Consider the 10 crystals that contain calcium in the table below, whose refractive index at 589 nm and median optical transition energy have been obtained from r2SCAN (shifted to the r2SCAN0 gap) calculations run in VASP. The mean atomic mass is simply obtained from the formula of each crystal, not from the calculations.

```
crystal           structure  mean atomic mass (u)  refractive index at 589 nm  median optical transition energy (eV)
CaH2               fluorite                    14                       1.835                                    8.6
Ca4H7F                P-43m                    16                       1.787                                    9.0
CaHF           half-Heusler                    20                       1.571                                   11.6
Ca4H3F5               P-43m                    22                       1.537                                   13.1
CaF2               fluorite                    26                       1.418                                   16.0
CaAg2SiS4              I222                    52                       2.350                                    7.9
Ca2Ag3AuSi2S8            P2                    57                       2.393                                    7.7
CaAgAuSiS4               C2                    63                       2.364                                    7.7
Ca2AgAu3Si2S8            P2                    68                       2.358                                    7.7
CaAu2SiS4              I222                    74                       2.360                                    7.7
```

Of all the crystals in the table, Ca2Ag3AuSi2S8 has the highest refractive index at 589 nm, 2.393, and CaF2 the lowest, 1.418. The refractive index at 589 nm and the median optical transition energy tend to move in opposite directions: where the refractive index at 589 nm is higher, the median optical transition energy is usually lower. For the 5 crystals that contain sulfur, the refractive index at 589 nm averages 2.365, whereas the remaining crystals have a mean of 1.630.